Calculated minimum direct gap, electron affinity and ionisation energy: films with (110) faces

This table covers 12 films with (110) faces. For each crystal it gives minimum direct gap, electron affinity and ionisation energy, as calculated with r2SCAN in GPAW. Before these calculations, all structures were relaxed with PBEsol.

| crystal | crystal structure | film | minimum direct gap (eV) | electron affinity (eV) | ionisation energy (eV) |
|---|---|---|---|---|---|
| Sn2IF3(110) | Cmcm | 8.1 Å | 3.14 | 2.6 | 5.7 |
| Ti3Sn3Se2S10(110) | – | 8 Å, Se at the surface | 0.79 | 5.5 | 6.3 |
| RbBr(110) | rock salt | 14.5 Å | 4.52 | 1.2 | 5.8 |
| Zn2TeSe(110) | – | 8 Å, Te at the surface | 2.18 | 3.1 | 5.3 |
| TiSnSe4(110) | Imma | 10.4 Å | 0.71 | 5.3 | 6.0 |
| ZnTe(110) | zinc blende | 17.2 Å | 2.19 | 3.2 | 5.4 |
| Cs2HfCl6(110) | Fm-3m | 10.9 Å | 4.54 | 3.0 | 7.5 |
| GaCuSe2(110) | I-42d | 7.9 Å | 1.40 | 3.9 | 5.3 |
| TlI(110) | – | 15 Å, Tl at the surface | 2.04 | 3.7 | 5.6 |
| GaP(110) | zinc blende | 11.5 Å | 2.06 | 4.2 | 5.6 |
| Si3Ge(110) | Pmn2_1 | 10.4 Å, H-capped | 1.83 | 3.5 | 5.1 |
| AlAs(110) | – | 14 Å, As at the surface | 1.69 | 4.5 | 5.6 |

Of the crystals in the table, Cs2HfCl6(110) has the highest ionisation energy, at 7.5 eV. The lowest ionisation energy belongs to Si3Ge(110), at 5.1 eV. Across this table, knowing the ionisation energy of a crystal says little about its minimum direct gap.